Computed defect formation energy, maximum shift of a host atom and density of states near the Fermi level for a set of point defects in crystals that contain niobium

The following table gives the defect formation energy, maximum shift of a host atom and density of states near the Fermi level of 9 point defects in crystals that contain niobium, as calculated in the unnamed plane-wave code with PBE+D3(BJ).

```
crystal     crystal structure                                            defect  defect formation energy (eV)  max. shift of a host atom (Å)  DOS within 0.4 eV of the Fermi level (states/eV per atom)
NbWSe4                  P-6m2                 Se interstitial, cell of 55 atoms                         2.122                           1.21                                                       0.30
NbPtSe3S                 P3m1                  S interstitial, cell of 25 atoms                         1.014                           1.04                                                       0.34
HfNbSnS6                 P3m1         S vacancy (site 1 of 6), cell of 35 atoms                         1.826                           0.71                                                       0.27
TiNbS4                  P-6m2                      Ti vacancy, cell of 23 atoms                         5.806                           0.44                                                       0.60
NbSn2Se2S4               P3m1                 Sn interstitial, cell of 37 atoms                         0.827                           0.38                                                       0.36
Nb2W2Se7S                P3m1        Se vacancy (site 4 of 7), cell of 47 atoms                         2.507                           0.27                                                       0.34
NbSeS                  P6_3mc                Se-on-S antisite, cell of 24 atoms                         0.474                           0.08                                                       0.67
Nb2W2Se3S5               P3m1  S-on-Se antisite (site 2 of 3), cell of 48 atoms                        -0.590                           0.04                                                       0.37
NbWSeS3                  P3m1  Se-on-S antisite (site 1 of 3), cell of 24 atoms                         0.513                           0.03                                                       0.38
```

The density of states near the Fermi level and the maximum shift of a host atom mostly move in opposite directions. A crystal with a higher density of states near the Fermi level usually has a smaller maximum shift of a host atom. One exception: the Ti vacancy in TiNbS4 has a higher density of states near the Fermi level than the Se vacancy in Nb2W2Se7S (0.60 states/eV per atom against 0.34 states/eV per atom), while the maximum shift of a host atom of the Ti vacancy in TiNbS4 is larger (0.44 Å against 0.27 Å).